### Calculated ionisation energy and band gap of films with (110) faces

This table collects the ionisation energy and band gap of 12 films with (110) faces. The values come from PBEsol calculations carried out in GPAW. The structures used here are those obtained by relaxation with PBE.

```
crystal         crystal structure                   film  ionisation energy (eV)  band gap (eV)
GaN(110)              zinc blende                  8.0 Å                    5.81          1.444
AlSb(110)             zinc blende                 19.8 Å                    4.86          0.646
GaSb(110)             zinc blende                  4.4 Å                    4.74          0.995
Pb3SeS2(110)               I4/mmm                 12.2 Å                    4.48          1.108
Si(110)                   diamond        9.7 Å, H-capped                    4.68          0.965
SiS2(110)                   I-42d                 14.0 Å                    6.45          2.454
InP(110)                        –  8 Å, P at the surface                    5.25          1.164
CsRbPtCl6(110)              F-43m                 11.0 Å                    6.77          1.811
GeSn(110)             zinc blende       11.0 Å, H-capped                    4.46          0.298
Li2BrCl(110)               P4/mmm                 16.0 Å                    6.75          5.342
BP(110)               zinc blende                 11.3 Å                    5.56          0.151
BN(110)               zinc blende                  9.0 Å                    6.70          2.209
```

The highest ionisation energy in the table belongs to CsRbPtCl6(110) (6.77 eV), the lowest to GeSn(110) (4.46 eV). A higher ionisation energy generally goes with a larger band gap.

An exception is BP(110). With a higher ionisation energy than Pb3SeS2(110) (5.56 eV and 4.48 eV), it has the smaller band gap (0.151 eV and 1.108 eV). Li2BrCl(110) and BN(110) have nearly the same ionisation energy, 6.75 eV and 6.70 eV, but clearly different band gaps, 5.342 eV and 2.209 eV.